This table gives calculated values of the band gap and effective hole mass for 7 crystals that contain indium, obtained with PBE+D3(BJ) in GPAW 26.7.0. The structures used here come from an earlier relaxation with PBEsol. Whether every crystal listed here can actually be made is not settled by such calculations, and some are known only on paper.

```
crystal            band gap (eV)  hole mass (mₑ)
GaInO3 (R-3)               1.676            1.71
Ga2In2SeS3 (Pm)            1.149            0.55
InAlN2 (P3m1)              0.999            0.42
In4TeSeS2 (Pm)             0.526            0.37
Al2In2SbP3 (Cmm2)          0.439            0.18
Ga2InAsP2 (Imm2)           0.779            0.15
In3AsP2 (Imm2)             0.302            0.07
```

Crystals with a larger band gap tend to have a larger effective hole mass. Ga2InAsP2 and In4TeSeS2 run against this tendency. Although the band gap of Ga2InAsP2 is larger, 0.779 eV as against 0.526 eV, its effective hole mass (0.15 mₑ) is smaller than that of In4TeSeS2 (0.37 mₑ). Of the crystals listed, GaInO3 has the largest band gap, 1.676 eV, and In3AsP2 has the smallest, 0.302 eV.